Computed band gap and effective electron mass for crystals of four elements

Using PBE in ABINIT, band gap and effective electron mass were calculated for 12 crystals of four elements, and the table gives the results. The mean atomic mass is not a result of the calculations but follows directly from the formula.

```
crystal     structure  band gap (eV)  mean atomic mass (u)  electron mass (mₑ)
KLiPdBr4         Pmmm            0.9                  67.4               0.713
Ba2TiPbO6      P4/mmm            0.5                  62.6               0.287
ZnCdW2O8           P2            3.0                  56.1               1.722
CsAlSO           Imma            3.0                  52.0               0.337
NaZr2BiO6        C2/m            3.3                  51.0               1.568
GaIn2BN4           Cm            0.3                  45.8               0.089
Y3Sc4GaN8          Pm            0.4                  39.3               0.239
TiTaAlO6       P4_2nm            2.1                  39.1               1.368
Li2ScSbS4        C2/m            1.2                  38.6               0.905
ScZnGaO4          R3m            2.3                  34.9               0.328
Al5GaIn2N8       P3m1            0.9                  34.1               0.235
YAl4GaN6           Cm            2.8                  29.2               0.288
```

As a rule, a larger effective electron mass goes with a larger band gap in this table. Against the trend, the band gap of KLiPdBr4 (0.9 eV) is smaller than that of YAl4GaN6 (2.8 eV), even though the effective electron mass of KLiPdBr4 is larger, 0.713 mₑ against 0.288 mₑ. Comparing TiTaAlO6 with CsAlSO gives a further exception: the effective electron mass is larger for TiTaAlO6 (1.368 mₑ) than for CsAlSO (0.337 mₑ), but the band gap is smaller for TiTaAlO6 (2.1 eV) than for CsAlSO (3.0 eV). The 6 crystals that contain oxygen have a mean band gap of 2.4 eV, the others one of 1.1 eV.

With PBE, calculated band gaps usually come out smaller than measured values. Not all of these crystals are known to exist outside calculations. Results of this kind do not show which ones can be made.